**Computed minimum direct gap, effective hole mass and mean nearest-neighbour distance for a set of crystals of three elements**

The table below lists the minimum direct gap, effective hole mass and mean nearest-neighbour distance of 12 crystals of three elements, all calculated with r2SCAN+rVV10 in VASP.

| crystal | structure | minimum direct gap (eV) | hole mass (mₑ) | mean nearest-neighbour distance (Å) |
|---|---|---|---|---|
| Ga2SeS | P-6m2 | 1.6 | 0.4 | 2.39 |
| ScAgI4 | P2/m | 1.1 | 0.7 | 2.91 |
| Ga2AsP | P-4m2 | 1.6 | 0.2 | 2.39 |
| LiMgP | half-Heusler | 3.1 | 0.4 | 2.59 |
| TiPtS4 | P2/m | 0.8 | 0.6 | 2.41 |
| Pb2OF2 | C2/m | 3.1 | 0.8 | 2.23 |
| MgPbS2 | R3m | 1.9 | 0.7 | 2.53 |
| AlBiO3 | R3c | 3.4 | 1.7 | 1.96 |
| YAlO3 | P3m1 | 3.8 | 1.3 | 1.96 |
| LiAgCl2 | R-3m | 3.5 | 1.0 | 2.61 |
| MoTeSe | R3m | 1.4 | 1.1 | 2.60 |
| In5BN6 | R3 | 0.5 | 0.7 | 1.91 |

Here the mean nearest-neighbour distance varies without any evident dependence on the effective hole mass. Of the crystals listed, ScAgI4 has the largest mean nearest-neighbour distance (2.91 Å), while the smallest mean nearest-neighbour distance belongs to In5BN6 (1.91 Å).